### Crystals that contain magnesium and their calculated maximum zone-centre phonon frequency without LO shift and formation energy

For each of 15 crystals that contain magnesium, the workflow calculated the maximum zone-centre phonon frequency without LO shift and formation energy with PBE, using VASP. The results are collected in the following table.

| crystal | structure | max. phonon at Γ, no LO shift (cm⁻¹) | formation energy (eV/atom) |
|---|---|---|---|
| MgGeO3 | Cm | 762 | -1.94 |
| Ba3MgNb2O9 | P-3m1 | 755 | -2.94 |
| Mg4HfSiO8 | C2/m | 717 | -2.83 |
| Mg5Zn2O7 | I4/mmm | 639 | -2.32 |
| Mg2ZnS3 | P3m1 | 376 | -1.20 |
| Mg2Sn2PbS5 | I4/mmm | 327 | -0.77 |
| MgHg3Te2S2 | P3m1 | 325 | -0.40 |
| MgAuP | Pnma | 323 | -0.32 |
| Mg7Ta | Fm-3m | 304 | 0.17 |
| Mg3ZnS4 | Pm-3m | 299 | -1.19 |
| MgCd2Se3 | P3m1 | 279 | -0.83 |
| Mg7Mn | Fm-3m | 277 | 0.12 |
| MgCd2HgSe4 | Pmm2 | 270 | -0.67 |
| MgNiBi | half-Heusler | 215 | -0.21 |
| MgTiTlAg | F-43m | 211 | 0.06 |

For most pairs of crystals in the table, the one whose formation energy is higher has the lower maximum zone-centre phonon frequency without LO shift. The tendency does not hold for Mg7Ta and MgCd2HgSe4. Here the crystal with the higher formation energy is Mg7Ta (0.17 eV/atom against -0.67 eV/atom), but the maximum zone-centre phonon frequency without LO shift of Mg7Ta (304 cm⁻¹) is higher than that of MgCd2HgSe4 (270 cm⁻¹). The comparison of MgHg3Te2S2 with Mg3ZnS4 gives another exception. Although the formation energy of MgHg3Te2S2 is higher at -0.40 eV/atom, against -1.19 eV/atom for Mg3ZnS4, its maximum zone-centre phonon frequency without LO shift of 325 cm⁻¹ is higher than the 299 cm⁻¹ found for Mg3ZnS4. The highest maximum zone-centre phonon frequency without LO shift in this set belongs to MgGeO3 (762 cm⁻¹), and the lowest maximum zone-centre phonon frequency without LO shift belongs to MgTiTlAg (211 cm⁻¹).